Calculations with PET-OMAD-S in UPET yield the minimum optical phonon frequency and mean nearest-neighbour distance for 16 crystals that contain hafnium. These values make up the table.

| crystal | structure | min. optical phonon at Γ (cm⁻¹) | mean nearest-neighbour distance (Å) |
|---|---|---|---|
| HfSi2SnO8 | Cmmm | 84.16 | 1.8410 |
| HfWO5 | I4mm | -167.68 | 1.8667 |
| HfSiC2 | Cm | 55.43 | 1.9584 |
| HfTaC2 | R3m | 90.86 | 2.0747 |
| Hf2TaVC2 | Cm | 113.90 | 2.1443 |
| HfMo3N4 | C2/m | 129.88 | 2.1641 |
| HfMoCN | P3m1 | 144.13 | 2.1762 |
| ZrHf3N4 | Pm-3m | 142.44 | 2.2550 |
| ScHfTi2Si4 | Pm | 140.04 | 2.5095 |
| HfNbSi2 | Pmc2_1 | 111.82 | 2.5345 |
| Hf2Si2PCl | P4mm | 99.83 | 2.6024 |
| Hf3Ge2 | P6_3/mmc | -33.11 | 2.6151 |
| Hf2Si2PI | P4mm | 72.25 | 2.6491 |
| HfSi2 | I4/mmm | 183.60 | 2.6617 |
| Hf7TaSi8 | Pmmm | -41.53 | 2.6709 |
| Hf3Ta2 | P3m1 | -31.70 | 3.0073 |

In these data, the minimum optical phonon frequency and the mean nearest-neighbour distance appear unrelated. Of all crystals in the table, Hf3Ta2 has the largest mean nearest-neighbour distance, at 3.0073 Å. The smallest mean nearest-neighbour distance belongs to HfSi2SnO8, at 1.8410 Å. The table lists imaginary phonon frequencies as negative numbers. Where such a number appears, the structure is not stable in the form considered.